Calculations with BEEF-vdW in VASP provide the maximum gap near the Fermi level, distance to the site's neighbours and change in volume per atom of 7 point defects in crystals that contain oxygen, which are given in the table below.

```
crystal  crystal structure                      defect  max. gap near the Fermi level (eV)  mean distance to neighbours (Å)  change in volume (%)
WO3                 P4/nmm                    12.5% Bi                                0.91                           2.0877                  2.20
Ba3SiO5             I4/mcm   S-doped, cell of 36 atoms                                3.71                           2.1166                  4.41
MgO              rock salt  Ti-doped, cell of 54 atoms                                4.54                           2.1886                  0.69
Y2Si2O7               C2/m  Hf-doped, cell of 33 atoms                                4.47                           2.1904                 −1.65
TiO2              I4_1/amd  Bi-doped, cell of 30 atoms                                0.97                           2.1961                  5.25
MgAl2O4               Cmcm   S-doped, cell of 70 atoms                                3.84                           2.2152                  2.47
HfO2                Pca2_1                     6.25% Y                                4.41                           2.2946                  1.36
```

In general, a larger maximum gap near the Fermi level goes together with a smaller change in volume per atom. S-doped Ba3SiO5 and WO3 with 12.5% Bi form an exception: with maximum gap near the Fermi level values of 3.71 eV and 0.91 eV, the change in volume per atom of S-doped Ba3SiO5 (4.41 %) is larger than that of WO3 with 12.5% Bi (2.20 %).

The maximum gap near the Fermi level ranges from 0.91 eV for WO3 with 12.5% Bi to 4.54 eV for Ti-doped MgO. Although the maximum gap near the Fermi level is almost equal for Hf-doped Y2Si2O7 (4.47 eV) and HfO2 with 6.25% Y (4.41 eV), the change in volume per atom differs markedly, at −1.65 % against 1.36 %.